**Computed mean nearest-neighbour distances of selected crystals that contain nitrogen**

The following entries cover 12 crystals that contain nitrogen. Their mean nearest-neighbour distances are calculated values, obtained with PET-MAD-S 1.6 in UPET. Mean atomic masses are derived from the formulae, not from the calculations.

```
crystal     structure  mean nearest-neighbour distance (Å)  mean atomic mass (u)
AlIn2B3N6        P31m                               1.6845                  31.1
RbReN2F2         C2/c                               1.9713                  56.3
Ga2PN              Cm                               2.0634                  46.1
Ti2VCN2         P-3m1                               2.0995                  31.1
Ga5InAs2N4       P3m1                               2.0461                  55.8
YScIn2N4          R3m                               2.3161                  52.4
Y5Al2N7          R-3m                               2.3295                  42.6
SiPb2N4         I-42d                               1.8758                  71.2
Pt2PN3           P2_1                               1.7288                  77.2
Si2GeN4            Cc                               1.7483                  26.4
TiNb3N4         Pm-3m                               2.1899                  47.8
Y2Ga3InN6        P31m                               2.0114                  48.8
```

Sorting the crystals by mean atomic mass leaves the mean nearest-neighbour distance without any clear pattern. Of the crystals listed, Y5Al2N7 has the largest mean nearest-neighbour distance, at 2.3295 Å, and AlIn2B3N6 the smallest, at 1.6845 Å.